The table lists the density, mean nearest-neighbour distance and elastic constant C44 of 13 crystals that contain oxygen, calculated with MACE-MPA-0 in MACE 0.3.16.

```
crystal,structure,density (g/cm³),mean nearest-neighbour distance (Å),C44 (GPa)
Sr2HgB2O6,R-3m,5.45,1.725,8
Mn2FeSnO6,R3,5.53,2.021,13
Y2PdO4,I4/mmm,6.17,2.157,16
Ta3NbO8,P4/mmm,10.02,2.142,32
ZnO,wurtzite,5.44,2.003,35
Li8RhO6,P6_3cm,2.88,1.941,40
Y2GaInO6,P-3m1,5.25,2.197,43
Sc3Zn2InO8,R-3m,4.83,2.076,55
LaAl2Ga5O12,R3,5.84,1.950,58
In2O3,R-3c,6.97,2.156,60
Ba2ZrTaO6,P4/mmm,7.23,2.252,65
KLaSn2O6,P4/mmm,6.15,2.208,73
SnCO4,P4/nbm,5.80,1.564,85
```

The elastic constant C44 ranges from 8 GPa for Sr2HgB2O6 to 85 GPa for SnCO4. Knowing the mean nearest-neighbour distance of a crystal in this table tells little about its elastic constant C44. With a mean nearest-neighbour distance of 2.157 Å for Y2PdO4 and 2.156 Å for In2O3, the two are close, yet their elastic constants C44 differ: 16 GPa against 60 GPa.